Computed elastic constant C13 and band gap for a set of crystals that contain selenium

For 7 crystals that contain selenium, the elastic constant C13 and band gap given below were obtained from rVV10 calculations performed with the unnamed code.

\begin{tabular}{lrrr}
\hline
crystal & structure & C13 (GPa) & band gap (eV) \\
\hline
In4TeSeS2 & P3m1 & 16 & 0.00 \\
PtTeSe & P-3m1 & 36 & 0.00 \\
MoTeSe & P-6m2 & 15 & 0.48 \\
Bi5SbTe3Se3 & P3m1 & 26 & 0.00 \\
WMo3Se8 & P-6m2 & 14 & 0.79 \\
Mo3Te5Se & R3 & 23 & 0.24 \\
WTeSe & P6\_3mc & 15 & 0.78 \\
\hline
\end{tabular}

The elastic constant C13 is highest for PtTeSe (36 GPa) and lowest for WMo3Se8 (14 GPa). As a rule, though not without exceptions, crystals whose elastic constant C13 is higher have a smaller band gap. An exception is Mo3Te5Se: its elastic constant C13 (23 GPa) is higher than that of In4TeSeS2 (16 GPa), yet its band gap (0.24 eV) is larger than that of In4TeSeS2 (0.00 eV).